## Calculated ionisation energy, band gap and electron affinity of films that contain selenium

We calculated the ionisation energy, band gap and electron affinity for 11 films that contain selenium with r2SCAN+rVV10 in VASP 6.6.1. The results are given in the table. All crystal structures had been relaxed beforehand with PBE.

| crystal | crystal structure | film | ionisation energy (eV) | band gap (eV) | electron affinity (eV) |
|---|---|---|---|---|---|
| SnPb4SeS4(100) | I4mm | 8.5 Å | 4.8 | 1.4 | 3.390 |
| SnPbSeS(11-20) | R3m | 4.3 Å | 4.9 | 1.6 | 3.309 |
| In2Se3(110) | Imm2 | 7.7 Å | 6.3 | 1.8 | 4.487 |
| Hf2SeO3(100) | – | 10 Å, Se at the surface | 5.6 | 0.6 | 5.016 |
| LiInSe2(010) | Pna2_1 | 4.3 Å | 6.4 | 2.6 | 3.853 |
| Zn4SeS3(010) | Cm | 3.9 Å | 6.3 | 3.1 | 3.173 |
| Zn4TeSe2S(11-20) | P3m1 | 6.1 Å | 6.0 | 2.5 | 3.455 |
| Cd2SeS(11-20) | R3m | 8.6 Å | 6.1 | 1.9 | 4.283 |
| Cs2Se3(100) | Cmc2_1 | 16.2 Å | 4.6 | 1.1 | 3.506 |
| Si2SeO3(001) | – | 7 Å, Se at the surface | 6.8 | 2.8 | 3.946 |
| BaAg2SnSe4(010) | I222 | 7.7 Å | 5.9 | 1.8 | 4.090 |

At one end of the range stood Zn4SeS3(010), with a band gap of 3.1 eV, the largest band gap in the table. At the other end stood Hf2SeO3(100), with 0.6 eV. As a rule, though not without exceptions, the crystals with the larger band gap were also those with the higher ionisation energy. One exception was Zn4TeSe2S(11-20). Its band gap of 2.5 eV was larger than the 1.8 eV of In2Se3(110), but its ionisation energy of 6.0 eV was lower than the 6.3 eV of In2Se3(110).